Computed density, mean nearest-neighbour distance, formation energy and density of states near the Fermi level for a set of crystals of two elements

Below are 10 crystals of two elements. For each one, VASP 6.6.1 calculations at the r2SCAN level give the density, mean nearest-neighbour distance, formation energy and density of states near the Fermi level shown.

| crystal | structure | density (g/cm³) | mean nearest-neighbour distance (Å) | formation energy (eV/atom) | DOS within 0.2 eV of the Fermi level (states/eV per atom) |
|---|---|---|---|---|---|
| NbAg3 | Cu3Au type | 9.7 | 2.934 | 0.627 | 2.005 |
| CaGa2 | P6/mmm | 4.4 | 2.730 | -0.582 | 0.431 |
| Cd3Pd | Cu3Au type | 9.9 | 2.974 | -0.233 | 0.291 |
| Hg2Pd | P4/mmm | 12.5 | 2.809 | -0.162 | 0.395 |
| VGa | P4/mmm | 7.3 | 2.632 | -0.255 | 0.685 |
| WMo | P3m1 | 14.3 | 2.709 | 0.436 | 0.715 |
| TiB2 | P6/mmm | 4.5 | 1.958 | -1.105 | 0.129 |
| LaPb3 | Cu3Au type | 10.4 | 3.499 | -0.561 | 0.640 |
| Al5Mo3 | P4/mmm | 5.8 | 2.689 | -0.160 | 0.609 |
| V3Pd | Cu3Au type | 7.8 | 2.693 | 0.023 | 1.604 |

In general, a higher density of states near the Fermi level goes with a higher formation energy in this table. LaPb3 and Hg2Pd go against the tendency. The density of states near the Fermi level of LaPb3 is higher (0.640 states/eV per atom, compared with 0.395 states/eV per atom), and still its formation energy is lower: -0.561 eV/atom compared with -0.162 eV/atom. CaGa2 likewise departs from the pattern when you set it beside Cd3Pd. Its density of states near the Fermi level is higher (0.431 states/eV per atom versus 0.291 states/eV per atom), but its formation energy is lower, with -0.582 eV/atom against -0.233 eV/atom. The formation energy is highest for NbAg3, at 0.627 eV/atom, and lowest for TiB2, at -1.105 eV/atom.